### A table of effective electron masses for crystals of four elements

For this table we took 15 crystals of four elements and ran r2SCAN calculations in VASP to get their effective electron masses. All the crystal structures had been relaxed beforehand with PBE, and those were the structures the calculations used. Mean atomic mass was taken straight from the formula rather than from the calculations.

```
crystal,structure,electron mass (mₑ),mean atomic mass (u)
SnPbTeS,Pm,0.322,121
BaHf2PbO6,P4/mmm,0.812,80
Mg3CdTe2Se2,Cmm2,0.192,75
HfTiPb2O6,P4mm,0.901,74
BaSn2PbO6,P4/mmm,0.230,68
LuGaAg2O4,P-1,0.407,66
MgCdSeS,P3m1,0.186,62
La2LuY3O9,Cm,1.185,58
NaLiBi2O6,R3,0.569,54
AlGa2AsP2,P3m1,0.126,51
YAl2In3N6,Cm,0.184,48
AlGa2InO6,R3,0.258,38
Sc2GaInO6,R3,0.395,37
Si2Ge3SnN8,Pm,0.302,36
SrSc2TiO6,R32,1.221,32
```

Of all the crystals, SrSc2TiO6 had the largest effective electron mass, 1.221 mₑ, and AlGa2AsP2 had the smallest effective electron mass, 0.126 mₑ. Put side by side, effective electron mass and mean atomic mass showed no clear relation for these crystals. Among the 9 crystals that contain oxygen, the average effective electron mass was 0.664 mₑ, against 0.219 mₑ among all the others.